Table of work function, maximum atomic spin moment and density of states near the Fermi level: films that contain oxygen

We calculated the work function, maximum atomic spin moment and density of states near the Fermi level of 12 films that contain oxygen with PBE, using VASP. The results are collected in the table. We took the crystal structures from an earlier relaxation with PBEsol.

| crystal | crystal structure | film | work function (eV) | max. spin moment of an atom (μB) | DOS within 0.2 eV of the Fermi level (states/eV per atom) |
|---|---|---|---|---|---|
| TaCrO4(010) | Cmmm | 13.1 Å | 5.19 | 2.81 | 0.1 |
| Mg5Ni2O7(110) | – | 10 Å, Ni at the surface | 5.58 | 1.50 | 0.2 |
| Cr2SO3(100) | – | 9 Å, S at the surface | 5.72 | 2.45 | 0.4 |
| CrO2(100) | – | 9 Å, O at the surface | 6.00 | 2.23 | 0.4 |
| NbVO4(110) | I4_1md | 9.4 Å | 5.31 | 1.77 | 0.4 |
| Cr2SeO3(100) | – | 9 Å, Se at the surface | 5.33 | 2.43 | 0.4 |
| VO2(100) | P4_2/mnm | 11.3 Å | 5.73 | 1.29 | 0.4 |
| V5Se2O8(100) | – | 11 Å, Se at the surface | 5.12 | 1.33 | 0.5 |
| MgFe2O3(001) | I4/mmm | 19.3 Å | 3.30 | 3.57 | 0.5 |
| NiCuO4(110) | Imma | 7.9 Å | 6.67 | 0.26 | 0.5 |
| Fe2O3(0001) | R-3c | 8.8 Å | 3.76 | 3.45 | 0.8 |
| Cd3Fe2O5(001) | – | 12 Å, Fe at the surface | 4.03 | 3.64 | 0.8 |

There is a tendency for the work function to be smaller when the maximum atomic spin moment is larger. The tendency does not hold for Cr2SO3(100) and V5Se2O8(100). With 2.45 μB against 1.33 μB, Cr2SO3(100) has the larger maximum atomic spin moment, but with 5.72 eV against 5.12 eV, its work function is larger. Of the crystals in the table, NiCuO4(110) has the largest work function (6.67 eV) and MgFe2O3(001) the smallest (3.30 eV). The 3 crystals that contain iron have a mean work function of 3.70 eV. For the others, the mean is 5.63 eV.